**Calculated longitudinal speed of sound, density and elastic constant C11 of crystals of two elements**

The table below lists the longitudinal speed of sound, density and elastic constant C11 of 11 crystals of two elements, as calculated with PET-MAD-S 1.6 in UPET 0.3.1.

```
crystal	structure	longitudinal speed of sound (km/s)	density (g/cm³)	C11 (GPa)
Au7Sn	Fm-3m	2.8	16.883	131
TaN	WC type	6.1	15.077	549
HfN	rock salt	5.4	13.754	537
LuN	rock salt	5.5	11.989	378
LaPd3	Cu3Au type	4.0	10.284	162
Zn2C	antifluorite	5.9	7.018	305
LaSb	rock salt	3.7	6.167	116
Al6Ag	R-3	6.0	3.989	146
Sc4C3	R-3m	7.7	3.177	177
Al2S3	R-3c	8.0	2.886	192
Al3S4	Fd-3m	6.9	2.727	115
```

Among the crystals listed, Al2S3 has the highest longitudinal speed of sound, at 8.0 km/s, and Au7Sn the lowest, at 2.8 km/s. In general, a higher density goes together with a lower longitudinal speed of sound in this set, although the relation is not strict. The tendency does not hold for TaN and LaSb. With a density of 15.077 g/cm³, TaN exceeds LaSb (6.167 g/cm³) in this respect, but its longitudinal speed of sound of 6.1 km/s is higher than that of LaSb, which is 3.7 km/s. Separating the 3 crystals that contain aluminium from the others gives mean longitudinal speed of sound values of 7.0 km/s and 5.1 km/s respectively.